# Computed values of mean nearest-neighbour distance, formation energy and density for crystals that contain molybdenum

I used VASP 6.6.1 with LDA to calculate the mean nearest-neighbour distance, formation energy and density for 14 crystals that contain molybdenum. The table gives the values I obtained. Since LDA usually underestimates volumes slightly, the densities I report are probably slightly too high.

```
crystal            mean nearest-neighbour distance (Å)  formation energy (eV/atom)  density (g/cm³)
WMoS4 (P-3m1)                                   2.3864                       -1.06              6.6
TiMo3 (P4/mmm)                                  2.6863                       -0.14              9.3
Ta2GaMo (Heusler)                               2.7463                        0.00             13.7
TiMo (Cmmm)                                     2.6124                       -0.12              8.0
Ca2WMoO8 (I-4)                                  1.8853                       -2.95              5.5
HfMoN2 (P-3m1)                                  2.1935                       -1.29             12.0
MoN (P6_3mc)                                    2.1244                       -0.86              9.4
W3MoO12 (P4/mmm)                                1.8909                       -2.41              6.4
WMo3 (P2/m)                                     2.6998                        0.00             12.9
ReMoSeS3 (P3m1)                                 2.4019                       -0.70              7.3
AlCo6Mo (P4/mmm)                                2.4548                       -0.22              9.3
Ta3MoC4 (Pm-3m)                                 2.1994                       -0.47             13.4
NbMo5 (Cmmm)                                    2.6943                       -0.07             10.3
HfRu2MoN2 (P4mm)                                2.0504                       -0.05             11.5
```

I split the table into the 4 crystals that contain tungsten and the rest. The first group has a mean formation energy of -1.60 eV/atom, the second one of -0.39 eV/atom. Crystals with a higher formation energy mostly have a larger mean nearest-neighbour distance as well, though this is a tendency and not a strict rule. For HfRu2MoN2 and ReMoSeS3, the relation is reversed. The formation energy of HfRu2MoN2 is higher (-0.05 eV/atom against -0.70 eV/atom), but its mean nearest-neighbour distance is smaller (2.0504 Å against 2.4019 Å).